Values of change in volume per atom and distance to the site's neighbours for point defects in crystals that contain molybdenum

Listed are 9 point defects in crystals that contain molybdenum with their change in volume per atom and distance to the site's neighbours, each calculated with PBE+D3(BJ) in GPAW.

| crystal | crystal structure | defect | change in volume (%) | mean distance to neighbours (Å) |
|---|---|---|---|---|
| VMoSe2S2 | P3m1 | P-doped, cell of 24 atoms | -0.806 | 2.408 |
| VMoS4 | P-6m2 | I-doped, cell of 24 atoms | 1.921 | 2.738 |
| WMoS4 | R3m | P-doped, +1% biaxial strain in the (0001) plane, cell of 24 atoms | -2.057 | 2.425 |
| MoPI | P6_3mc | 12.5% Se | -1.165 | 2.545 |
| Mo2SeS3 | P-3m1 | I-doped, cell of 36 atoms | 0.989 | 2.770 |
| TaWMo2Se8 | P-6m2 | 16.7% Sb | 2.410 | 2.737 |
| NbMoSeS3 | P3m1 | 16.7% Cl | 0.864 | 2.552 |
| TaMoSe2S2 | P3m1 | Cl-doped, cell of 24 atoms | -1.619 | 2.482 |
| WMoSe3S | P3m1 | As-doped, cell of 24 atoms | -0.952 | 2.519 |

Of the crystals listed, TaWMo2Se8 with 16.7% Sb has the largest change in volume per atom, at 2.410 %, and P-doped WMoS4 the smallest change in volume per atom, at -2.057 %. Where the distance to the site's neighbours is larger, the change in volume per atom is mostly larger too. A counterexample is MoPI with 12.5% Se, whose distance to the site's neighbours of 2.545 Å is larger than the 2.408 Å of P-doped VMoSe2S2, while its change in volume per atom, -1.165 %, is smaller than the -0.806 % found for P-doped VMoSe2S2. Although the distance to the site's neighbours of MoPI with 12.5% Se (2.545 Å) is close to that of NbMoSeS3 with 16.7% Cl (2.552 Å), their change in volume per atom differs clearly: -1.165 % against 0.864 %.